This table gives calculated volume per atom and minimum optical phonon frequency of 18 crystals of space group P6_3/mmc. The calculations were done with PET-OMAD-S in UPET.

\begin{tabular}{lrr}
\hline
crystal & volume per atom (Å³) & min. optical phonon at Γ (cm⁻¹) \\
\hline
LiInC & 15.372 & -175 \\
GaInS3 & 20.939 & -142 \\
InBC & 12.276 & -116 \\
GaC & 12.408 & -84 \\
AlInTe3 & 30.822 & -79 \\
AgSnB & 17.539 & -67 \\
Mg3Ir & 17.033 & -35 \\
Hf3Ge2 & 21.636 & -33 \\
HfW3C2 & 13.177 & 18 \\
Rb3As & 41.795 & 33 \\
SrMg2 & 30.421 & 55 \\
V4InC3 & 10.792 & 57 \\
LiGaSb & 20.234 & 62 \\
Sc2In & 22.271 & 63 \\
LuGaO3 & 11.919 & 66 \\
TaN & 10.636 & 92 \\
YAl3 & 19.114 & 120 \\
VC & 10.320 & 285 \\
\hline
\end{tabular}

Across these crystals, the volume per atom varies without a clear dependence on the minimum optical phonon frequency. The 6 crystals that contain indium have a mean minimum optical phonon frequency of -65 cm⁻¹, the others one of 43 cm⁻¹. The table reports imaginary phonon frequencies as negative numbers. Where one appears, the structure is not stable in this form.